### Computed values of minimum direct gap, elastic constant C11, Young's modulus and elastic constant C12 for crystals of three elements

Below are 9 crystals of three elements with their minimum direct gap, elastic constant C11, Young's modulus and elastic constant C12. All values are calculated, with PBE in the unnamed code.

\begin{tabular}{lrrrr}
\hline
crystal & minimum direct gap (eV) & C11 (GPa) & Young's modulus (GPa) & C12 (GPa) \\
\hline
VRuSb (half-Heusler) & 1.0 & 232.94 & 129 & 127.0 \\
TiNiSi (half-Heusler) & 1.3 & 264.85 & 234 & 103.7 \\
YGaO3 (R32) & 3.2 & 267.81 & 156 & 136.4 \\
Ag3SI (R3) & 0.8 & 61.46 & 27 & 38.7 \\
ZrPtSi (half-Heusler) & 1.9 & 220.18 & 165 & 122.1 \\
Cs2RbBr3 (I4/mmm) & 4.2 & 17.49 & 14 & 10.6 \\
Sc2AlN3 (R3) & 2.3 & 247.84 & 158 & 158.7 \\
CdCO3 (R-3c) & 3.6 & 163.78 & 85 & 83.5 \\
ScAlO3 (R32) & 4.5 & 357.92 & 257 & 151.1 \\
\hline
\end{tabular}

The elastic constant C12 ranges from 10.6 GPa for Cs2RbBr3 to 158.7 GPa for Sc2AlN3. Where the elastic constant C12 is higher, the elastic constant C11 tends to be higher too. I note VRuSb and TiNiSi as one departure from the rule. The elastic constant C12 of VRuSb (127.0 GPa) is higher than that of TiNiSi (103.7 GPa), and still its elastic constant C11, 232.94 GPa, is lower than 264.85 GPa.